### On the outward shift of the neighbours and maximum shift of a host atom of point defects in crystals that contain carbon

This table holds calculated outward shift of the neighbours and maximum shift of a host atom for 13 point defects in crystals that contain carbon, obtained with GFN1-xTB in tblite 0.8.0.

<table>
<tr><th>crystal</th><th>crystal structure</th><th>defect</th><th>mean outward shift of neighbours (Å)</th><th>max. shift of a host atom (Å)</th></tr>
<tr><td>Si4Ge2SnC3</td><td>P3m1</td><td>Sn-on-Si antisite (site 3 of 4), cell of 30 atoms</td><td>0.5</td><td>0.460</td></tr>
<tr><td>Ti2CN</td><td>C2/m</td><td>C vacancy, cell of 31 atoms</td><td>0.0</td><td>0.028</td></tr>
<tr><td>Ti4C3N</td><td>Pm-3m</td><td>N-on-C antisite, cell of 32 atoms</td><td>0.0</td><td>0.024</td></tr>
<tr><td>GeC</td><td>–</td><td>C-on-Ge antisite, sheet, cell of 32 atoms</td><td>-0.4</td><td>0.402</td></tr>
<tr><td>Ti2C</td><td>Fd-3m</td><td>Ti vacancy, cell of 23 atoms</td><td>0.1</td><td>0.081</td></tr>
<tr><td>TiSi5C6</td><td>P3m1</td><td>Si vacancy (site 2 of 5), cell of 47 atoms</td><td>0.3</td><td>0.354</td></tr>
<tr><td>HfTi3CN3</td><td>R3m</td><td>N vacancy (site 3 of 3), cell of 31 atoms</td><td>0.0</td><td>0.069</td></tr>
<tr><td>TiC</td><td>rock salt</td><td>C vacancy, cell of 31 atoms</td><td>0.0</td><td>0.025</td></tr>
<tr><td>TaSi5C6</td><td>P3m1</td><td>Si-on-Ta antisite, cell of 48 atoms</td><td>-0.3</td><td>0.293</td></tr>
<tr><td>TiVC2</td><td>R-3m</td><td>C vacancy, cell of 27 atoms</td><td>0.0</td><td>0.056</td></tr>
<tr><td>SiGe3C4</td><td>Cm</td><td>C vacancy (site 4 of 4), cell of 31 atoms</td><td>0.0</td><td>0.201</td></tr>
<tr><td>Ti5C2N3</td><td>C2/m</td><td>Ti vacancy (site 1 of 3), cell of 29 atoms</td><td>0.1</td><td>0.131</td></tr>
<tr><td>Ti8C5</td><td>R-3m</td><td>C vacancy (site 3 of 3), cell of 25 atoms</td><td>0.0</td><td>0.023</td></tr>
</table>

Of all entries, the maximum shift of a host atom was largest for the Sn-on-Si antisite in Si4Ge2SnC3 (0.460 Å) and smallest for the C vacancy in Ti8C5 (0.023 Å). The values showed no evident connection between outward shift of the neighbours and maximum shift of a host atom. The mean maximum shift of a host atom was 0.088 Å for the 9 crystals that contain titanium, against 0.339 Å for the rest.